These 9 crystals of space group P3m1 are listed with their density and mean nearest-neighbour distance, which we calculated with PBE+D3(BJ) in GPAW. The mean atomic mass is not a calculated result. It follows directly from the formula.

```
crystal      density (g/cm³)  mean nearest-neighbour distance (Å)  mean atomic mass (u)
MgZnTe2                  4.7                                2.682                 86.22
ZrVSe3S                  5.4                                2.545                 68.52
AlGa2InTe4               5.3                                2.635                 98.96
Bi5SbS6                  7.2                                2.814                113.25
GaIn3Se2S2               5.0                                2.553                 79.53
Hf2SeS3                  6.6                                2.563                 88.69
Hf3Ta2Se4S6              7.3                                2.545                 93.71
Ti2MoSnS8                4.2                                2.464                 47.24
HfSnS4                   5.3                                2.560                 70.91
```

- Bi5SbS6 has the largest mean nearest-neighbour distance in the table, 2.814 Å, while Ti2MoSnS8 has the smallest, 2.464 Å.
- Crystals with a larger mean nearest-neighbour distance tend to have a higher mean atomic mass as well, though not in every case.
- Take HfSnS4 and Hf3Ta2Se4S6: the mean nearest-neighbour distance is larger for HfSnS4 (2.560 Å against 2.545 Å), but the mean atomic mass is lower (70.91 u against 93.71 u).